Ran 11 oxygen interstitials in SevenNet with SevenNet-l3i5. The table lists the resulting maximum shift of a host atom and defect formation energy.

| crystal | crystal structure | defect | max. shift of a host atom (Å) | defect formation energy (eV) |
|---|---|---|---|---|
| RhPb2 | I4/mcm | O interstitial, cell of 25 atoms | 0.2 | −1.2 |
| HfB2 | P6/mmm | O interstitial, cell of 25 atoms | 0.2 | 0.9 |
| InAg3 | Cu3Au type | O interstitial, cell of 33 atoms | 0.2 | −0.5 |
| MgCu2 | cubic Laves | O interstitial, cell of 25 atoms | 0.3 | −1.8 |
| Ir | hcp | O interstitial, cell of 37 atoms | 0.3 | 3.2 |
| SiGe7 | Cmm2 | O interstitial, cell of 33 atoms | 0.4 | −1.7 |
| Si | diamond | O interstitial, cell of 55 atoms | 0.5 | −1.8 |
| TaNbO5 | Pmc2_1 | O interstitial, cell of 29 atoms | 0.5 | 1.5 |
| NaZnAs | P4/nmm | O interstitial, cell of 25 atoms | 0.6 | −1.5 |
| Re7B3 | P6_3mc | O interstitial, cell of 41 atoms | 0.7 | 1.9 |
| InHg | R-3m | O interstitial, cell of 33 atoms | 0.8 | −1.8 |

Checked defect formation energy against maximum shift of a host atom. No clear relation in this set. The defect energies use the pure elements as the source and sink of atoms. All defects are neutral.